**Transverse speed of sound and Poisson's ratio across crystals of space group Pmn2_1**

The table lists the transverse speed of sound and Poisson's ratio of 9 crystals of space group Pmn2_1, calculated with PET-MAD-S 1.6 in UPET. The mean atomic mass is not a calculated result but follows from the formula.

| crystal | mean atomic mass (u) | transverse speed of sound (km/s) | Poisson's ratio |
|---|---|---|---|
| AlCd2AgS4 | 60.99 | 2.018 | 0.3693 |
| CuInS2 | 60.62 | 2.160 | 0.3454 |
| CsPbIBr2 | 125.36 | 1.113 | 0.3047 |
| In3AsP2 | 80.22 | 2.365 | 0.3024 |
| CuAgSb2S4 | 67.90 | 1.910 | 0.2906 |
| GaAlAs2 | 61.64 | 2.989 | 0.2521 |
| GaAlP2 | 39.66 | 3.888 | 0.2487 |
| GaAlN2 | 31.18 | 4.997 | 0.2463 |
| ZrHfSi2 | 81.47 | 3.391 | 0.2264 |

Crystals with a higher transverse speed of sound mostly have a lower Poisson's ratio. AlCd2AgS4 goes against this: its transverse speed of sound is higher than that of CsPbIBr2 (2.018 km/s against 1.113 km/s), yet its Poisson's ratio is higher (0.3693 against 0.3047). A further exception: with 2.160 km/s against 1.910 km/s, CuInS2 has a higher transverse speed of sound than CuAgSb2S4, yet a higher Poisson's ratio (0.3454 against 0.2906). Of all entries, AlCd2AgS4 has the highest Poisson's ratio (0.3693) and ZrHfSi2 the lowest Poisson's ratio (0.2264). Mean Poisson's ratio: 0.3351 for the 3 crystals that contain sulfur, 0.2634 for the others. With one element replaced by the next in its group, the Poisson's ratio goes up each time: GaAlN2 0.2463, GaAlP2 0.2487, GaAlAs2 0.2521.